Minimum direct gaps of crystals of space group P2/m

Calculations with LDA in FLEUR MaX-R8.1 give the minimum direct gaps of 8 crystals of space group P2/m, collected in the table below. Structural relaxation was done beforehand, with PBE+D3(BJ). The mean atomic mass is not a result of the calculations. It follows directly from the chemical formula.

| crystal | mean atomic mass (u) | minimum direct gap (eV) |
|---|---|---|
| AlCuCl4 | 39 | 1.75 |
| GaCuCl4 | 46 | 0.66 |
| InCuCl4 | 53 | 0.41 |
| SiSnSe2S2 | 61 | 0.65 |
| ZrHf2TiS8 | 63 | 0.20 |
| ScAgBr4 | 79 | 1.25 |
| InCuBr4 | 83 | 0.27 |
| SnPbI4 | 139 | 1.73 |

Whatever connection there may be between mean atomic mass and minimum direct gap, it does not show up in these numbers. The minimum direct gap declines steadily along AlCuCl4 1.75 eV, GaCuCl4 0.66 eV, InCuCl4 0.41 eV, where one element is swapped for the next one down its group.